Calculated transverse speed of sound, Young's modulus, band gap and longitudinal speed of sound for crystals that contain tin

We use the unnamed code to calculate, with r2SCAN+D3(BJ)-ATM, the transverse speed of sound, Young's modulus, band gap and longitudinal speed of sound of 8 crystals that contain tin. The table collects the results.

```
crystal,transverse speed of sound (km/s),Young's modulus (GPa),band gap (eV),longitudinal speed of sound (km/s)
SiSn (NiAs type),2.264,75,0.00,4.44
SiSn (rock salt),2.258,76,0.00,4.53
SiSn (Pmm2),2.859,93,0.00,4.96
SiSn (wurtzite),3.059,104,0.46,5.18
Ge3Sn3N8 (R-3m),4.486,351,1.00,7.54
Mg2SnO4 (spinel),3.855,190,2.76,7.25
SnSiO4 (F-43m),3.023,68,3.78,7.54
Si3SnO8 (Immm),5.606,410,4.63,9.76
```

The longitudinal speed of sound and the band gap mostly go up together in this table. Compare Ge3Sn3N8 and Mg2SnO4. The longitudinal speed of sound of Ge3Sn3N8 is higher, 7.54 km/s against 7.25 km/s, but its band gap is smaller: 1.00 eV against 2.76 eV. Splitting the table, we find a mean band gap of 3.72 eV among the 3 crystals that contain oxygen and 0.29 eV among the remaining ones.